Using CP2K at the PBE+D3 level, we obtain the mean nearest-neighbour distance and effective electron mass for 15 crystals that contain lead. The table below summarizes them. We derive the mean atomic mass from the formula alone, not from the calculations.

| crystal | mean atomic mass (u) | mean nearest-neighbour distance (Å) | electron mass (mₑ) |
|---|---|---|---|
| Ca4SnPbO8 (P2/m) | 44 | 2.2164 | 0.405 |
| CaSn2PbO6 (I-42m) | 58 | 2.1867 | 0.380 |
| Zn5PbS6 (P3m1) | 61 | 2.3737 | 0.907 |
| PbGeO3 (R32) | 66 | 2.0714 | 0.636 |
| SnPbCl6 (R3) | 67 | 2.5495 | 1.520 |
| BaSn2PbO6 (I-42m) | 68 | 2.2302 | 0.558 |
| Cs2BaPbCl6 (P4/mmm) | 82 | 3.1275 | 0.364 |
| Cs2BaPbBr6 (P4/mmm) | 109 | 3.2627 | 0.293 |
| PbO (Pbcm) | 112 | 2.2881 | 0.303 |
| ZnPbTe2 (P3m1) | 132 | 2.7786 | 0.292 |
| RbPbI3 (cubic perovskite) | 135 | 3.4098 | 0.156 |
| Cs2BaPbI6 (P4/mmm) | 137 | 3.4752 | 0.216 |
| CdPbTe2 (P3m1) | 144 | 2.9059 | 0.290 |
| CsPbI3 (cubic perovskite) | 144 | 3.4387 | 0.136 |
| TlPbI3 (cubic perovskite) | 158 | 3.3700 | 0.145 |

As a rule, though not without exception, the crystals with the larger effective electron mass show the lower mean atomic mass. One exception concerns SnPbCl6 and Ca4SnPbO8: SnPbCl6 has the larger effective electron mass, 1.520 mₑ compared with 0.405 mₑ, but its mean atomic mass, 67 u, is higher than the 44 u of Ca4SnPbO8. PbGeO3 and CaSn2PbO6 form a further exception. PbGeO3 has the larger effective electron mass (0.636 mₑ against 0.380 mₑ), but its mean atomic mass of 66 u is higher than the 58 u of CaSn2PbO6. Among these crystals, SnPbCl6 has the largest effective electron mass, 1.520 mₑ, and CsPbI3 the smallest, 0.136 mₑ.